## Calculated minimum direct gap and formation energy for crystals that contain phosphorus

The table below lists the minimum direct gap and formation energy of 16 crystals that contain phosphorus, all calculated with r2SCAN in VASP.

| crystal | structure | minimum direct gap (eV) | formation energy (eV/atom) |
|---|---|---|---|
| Ca3PCl3 | Pm-3m | 2.176 | -2.3046 |
| NaP3H2O9 | P-1 | 6.471 | -2.0632 |
| Y2ZnP2Br2 | R3m | 0.549 | -1.3636 |
| Na3PSe4 | I-43m | 1.532 | -0.9129 |
| Al3Ga2P5 | Cm | 2.390 | -0.6541 |
| AlB4P4N | R3m | 2.296 | -0.6539 |
| GaAlP2 | Pmc2_1 | 1.931 | -0.6228 |
| AlGa3AsP3 | Cm | 1.944 | -0.5524 |
| AlGa5As2P4 | Cm | 1.736 | -0.5288 |
| GaBPN | Pmn2_1 | 1.906 | -0.5132 |
| Al8Sb4As3P | C2 | 1.526 | -0.4319 |
| CuSiPS | R3m | 1.201 | -0.4267 |
| AlIn6As5P2 | Cm | 0.624 | -0.4152 |
| In5As3P2 | C2 | 0.452 | -0.3822 |
| InB3P4 | P-4m2 | 0.187 | -0.1793 |
| Zn2Ge2Sb3P | C2 | 0.430 | -0.0839 |

There is a general tendency for the formation energy to be lower when the minimum direct gap is larger, but it is a tendency, not a strict rule. For GaBPN and Y2ZnP2Br2, the minimum direct gap is 1.906 eV and 0.549 eV, and the formation energy is -0.5132 eV/atom and -1.3636 eV/atom. Here the crystal with the larger minimum direct gap has the higher formation energy, against the tendency. Another exception: AlGa3AsP3 has a larger minimum direct gap than Na3PSe4 (1.944 eV against 1.532 eV), but its formation energy is higher, -0.5524 eV/atom compared with -0.9129 eV/atom. The highest formation energy in the table belongs to Zn2Ge2Sb3P (-0.0839 eV/atom). The lowest belongs to Ca3PCl3 (-2.3046 eV/atom).